Below are 9 crystals of space group Cmmm that contain silicon. For each, formation energy, Fermi velocity and volume per atom were computed with LDA in VASP 6.6.1.

| crystal | formation energy (eV/atom) | mean Fermi velocity (×10⁵ m/s) | volume per atom (Å³) |
|---|---|---|---|
| TiVSi2 | -0.4813 | 3.28 | 13.130 |
| Ti2SiGe | -0.5847 | 3.48 | 14.514 |
| ZrTiSi2 | -0.6013 | 4.11 | 15.552 |
| HfTiSi2 | -0.5618 | 4.29 | 15.260 |
| TiTaSi2 | -0.4504 | 4.53 | 14.637 |
| Mo2SiGe | 0.0212 | 5.39 | 14.514 |
| HfSi | -0.5456 | 5.43 | 16.598 |
| W2SiGe | 0.2784 | 6.70 | 14.641 |
| Ta2SiGe | -0.2047 | 7.42 | 15.723 |

At the top for formation energy stands W2SiGe, with 0.2784 eV/atom. At the bottom stands ZrTiSi2, with -0.6013 eV/atom. Formation energy and Fermi velocity go together, as a rule. A higher formation energy mostly comes with a higher Fermi velocity. One exception is TiVSi2. Its formation energy is higher than that of ZrTiSi2, -0.4813 eV/atom against -0.6013 eV/atom. Yet its Fermi velocity is lower, 3.28 ×10⁵ m/s against 4.11 ×10⁵ m/s. The 5 crystals that contain titanium have a mean formation energy of -0.5359 eV/atom. The others average -0.1127 eV/atom.

Slightly small volumes and slightly high densities are usual for LDA.